## Table of band gap, effective hole mass and effective electron mass for crystals of three elements

For this part of the report, 16 crystals of three elements were calculated with PBE in SIESTA 5.4.2, and their band gap, effective hole mass and effective electron mass are given in the table. The mean atomic mass followed from the formula and was therefore not one of the calculated results.

```
crystal          band gap (eV)  hole mass (mₑ)  electron mass (mₑ)  mean atomic mass (u)
Zn4CdO5 (Imm2)            0.49           0.297                0.10                    45
Hf5GeN8 (R-3m)            0.54           0.623                0.25                    77
Cd2SeS (Cm)               0.86           0.277                0.09                    84
KInTe2 (I4/mcm)           0.92           0.622                0.28                   102
SiSnC2 (R3m)              0.93           0.395                0.31                    43
Sc2CdS4 (I-42d)           1.22           0.839                0.76                    47
Al2InP3 (P3m1)            1.34           0.299                0.35                    44
Al5As2P3 (R3m)            1.41           0.296                0.33                    38
SiGe3O8 (C2/m)            1.44           1.380                0.24                    31
SrZn3O4 (R-3m)            1.48           1.176                0.23                    43
InPbI3 (Cmcm)             1.91           1.504                0.35                   141
SiC3O8 (P3m1)             1.95           1.470                0.75                    16
RbTlF4 (P4/mbm)           2.07           1.326                0.55                    61
Al5BN6 (P3m1)             4.06           0.786                0.36                    19
GaPO4 (C222_1)            4.11           3.323                0.54                    27
HfSiO4 (P-3m1)            4.15           1.387                1.06                    45
```

The effective electron mass ranged from 0.09 mₑ for Cd2SeS to 1.06 mₑ for HfSiO4. Crystals with a larger effective electron mass tended to have a larger band gap as well. This did not hold for Sc2CdS4 and InPbI3. The effective electron mass of Sc2CdS4 was larger, 0.76 mₑ against 0.35 mₑ, yet its band gap was smaller, 1.22 eV against 1.91 eV. RbTlF4 and GaPO4 had almost the same effective electron mass (0.55 mₑ and 0.54 mₑ), but their band gap differed clearly, at 2.07 eV and 4.11 eV.

With PBE, calculated band gaps tend to be smaller than measured ones.